## Transverse speed of sound and longitudinal speed of sound for a set of crystals that contain vanadium

For this exercise we computed the transverse speed of sound and longitudinal speed of sound of 14 crystals that contain vanadium with PET-MAD-S 1.6, using UPET 0.3.1, and collected the results in the following table.

```
crystal          transverse speed of sound (km/s)  longitudinal speed of sound (km/s)
Ti3VC4 (I4/mmm)                             5.765                                9.64
VPd2 (Immm)                                 2.756                                5.28
TiVCN (P4/mmm)                              5.171                                8.96
VPdPt (Pmmn)                                2.540                                4.84
V2GaInO8 (P-1)                              3.471                                6.45
Ta3VC2 (P3m1)                               2.968                                5.43
VWN (P4/nmm)                                3.036                                5.84
VWSiC (Pmm2)                                3.487                                6.35
VWB4 (Pmmm)                                 4.329                                7.21
TaVIn2O8 (Amm2)                             2.671                                4.87
VW2N3 (R32)                                 3.367                                6.33
TiV2H4 (I4_1/a)                             3.103                                6.49
TaV3C4 (Pm-3m)                              4.258                                7.37
Ta2VC3 (Immm)                               3.657                                6.23
```

Crystals with a higher longitudinal speed of sound tend to have a higher transverse speed of sound as well. You can see an exception in TiV2H4 and Ta2VC3: TiV2H4 has the higher longitudinal speed of sound of the two, 6.49 km/s compared with 6.23 km/s, and still its transverse speed of sound (3.103 km/s) is lower than that of Ta2VC3 (3.657 km/s). Of all the crystals here, Ti3VC4 has the highest transverse speed of sound (5.765 km/s), while VPdPt has the lowest (2.540 km/s).